**Density, effective electron mass and lattice parameter a of crystals of space group P-3m1**

The table that follows gathers 7 crystals of space group P-3m1 together with their density, effective electron mass and lattice parameter a. The values are not measured but calculated, with HSE06 as implemented in VASP. The column of mean atomic masses stands apart from the others: its values follow from the composition alone.

```
crystal,mean atomic mass (u),density (g/cm³),electron mass (mₑ),a (Å)
Sr2CaTe3,99.7,4.6,0.341,4.661
Sr2CaSe3,75.4,4.3,0.378,4.357
La2O3,65.2,6.6,1.002,3.917
CaAg2S2,64.0,5.1,0.210,4.199
CaMg2Se3,54.3,4.1,0.357,3.972
SrCaO2,39.9,4.3,0.588,3.525
CaMg2S3,30.8,2.7,0.452,3.789
```

The effective electron mass ranges from 0.210 mₑ for CaAg2S2 to 1.002 mₑ for La2O3. I find that lattice parameter a and effective electron mass tend to move in opposite directions: where the lattice parameter a is larger, the effective electron mass is usually smaller. Consider Sr2CaTe3 and CaAg2S2. The lattice parameter a is 4.661 Å for Sr2CaTe3 and 4.199 Å for CaAg2S2, so Sr2CaTe3 has the larger lattice parameter a. Its effective electron mass, however, is larger: 0.341 mₑ, as against 0.210 mₑ.